For 12 gallium vacancies, we calculated the defect formation energy and density of states near the Fermi level with PBE, using VASP. The results are collected in the following table.

```
crystal,crystal structure,defect,defect formation energy (eV),DOS within 0.4 eV of the Fermi level (states/eV per atom)
Zr2Ga,I4/mcm,"Ga vacancy, cell of 23 atoms",1.094,1.03
Ga3AlAs4,Pm-3m,"Ga vacancy, cell of 31 atoms",0.996,0.52
GaMo3,Pm-3n,"Ga vacancy, cell of 31 atoms",2.692,0.49
Ga8AuSb,C2,"Ga vacancy (3-fold site), cell of 29 atoms",0.395,0.41
Ga4In2Sb5P,Pm,"Ga vacancy (site 4 of 4), cell of 23 atoms",2.252,0.33
TaNbGa6,C2/m,"Ga vacancy (next to 8 Ga, 3 Nb and 1 Ta), cell of 23 atoms",1.067,0.32
GaInCuO4,R3m,"Ga vacancy, cell of 27 atoms",4.456,0.31
GaBBi2,P3m1,"Ga vacancy, cell of 35 atoms",-0.756,0.23
SrGa2H2,P-3m1,"Ga vacancy, cell of 29 atoms",2.191,0.17
Ga4AsPN2,P3m1,"Ga vacancy (next to 3 As and 1 P), cell of 31 atoms",0.760,0.14
Al2GaAs2N,Imm2,"Ga vacancy, cell of 29 atoms",2.528,0.14
Ga4PN3,P3m1,"Ga vacancy (site 2 of 4), cell of 31 atoms",0.636,0.10
```

In this table, the defect formation energy and the density of states near the Fermi level show no clear relation. Of all crystals here, the Ga vacancy in GaBBi2 comes out with the lowest defect formation energy, -0.756 eV. At the other end is the Ga vacancy in GaInCuO4, with 4.456 eV.

Each defect is neutral, and its energy assumes that atoms are exchanged with the pure elements.